**Films that contain selenium: band gap and electron affinity**

Calculated with LDA in PySCF, the band gap and electron affinity of 8 films that contain selenium are summarized in the following table. Each structure had been relaxed with PBEsol before the present calculations.

| crystal | crystal structure | film | band gap (eV) | electron affinity (eV) |
|---|---|---|---|---|
| Cd2SeS(11-20) | P3m1 | 4.2 Å | 2.3 | 3.90 |
| ZnSe(10-10) | wurtzite | 6.9 Å | 1.8 | 3.92 |
| PbSe(001) | rock salt | 9.2 Å | 0.7 | 4.06 |
| HgSe(11-20) | wurtzite | 4.3 Å | 1.5 | 4.06 |
| Pb2SeS(100) | Pmn2_1 | 6.4 Å | 0.5 | 4.23 |
| GePbSeS(100) | Pmn2_1 | 6.1 Å | 0.4 | 4.40 |
| Ge2SeS(010) | Cm | 5.8 Å | 0.6 | 4.55 |
| Hg5Se4S(11-20) | R3m | 6.5 Å | 0.7 | 4.84 |

- There is a clear tendency for the band gap to be smaller in crystals whose electron affinity is larger.
- Exceptions do occur. Hg5Se4S(11-20) has a larger electron affinity than Pb2SeS(100) (4.84 eV against 4.23 eV), yet its band gap is larger (0.7 eV against 0.5 eV).
- A mean electron affinity of 4.38 eV is found for the 5 crystals that contain sulfur, and one of 4.01 eV for all others.
- Of all entries, Hg5Se4S(11-20) has the largest electron affinity (4.84 eV) and Cd2SeS(11-20) the smallest (3.90 eV).